The table lists the lattice parameter b and minimum direct gap of 6 crystals of space group P2_1 that contain carbon, calculated with rVV10 in the unnamed plane-wave code. No calculation is needed for the mean atomic mass, which follows from the formula.

| crystal | mean atomic mass (u) | b (Å) | minimum direct gap (eV) |
|---|---|---|---|
| TeH6C8 | 15.32 | 6.35 | 1.89 |
| H6SeC8 | 12.07 | 6.10 | 2.30 |
| H3C8N2O2 | 10.61 | 8.41 | 1.35 |
| H6C8S | 8.95 | 5.96 | 2.60 |
| H6C8O | 7.88 | 5.85 | 2.76 |
| H5C7 | 7.43 | 5.88 | 2.69 |

Without exception, the sequence by lattice parameter b runs opposite to the sequence by minimum direct gap.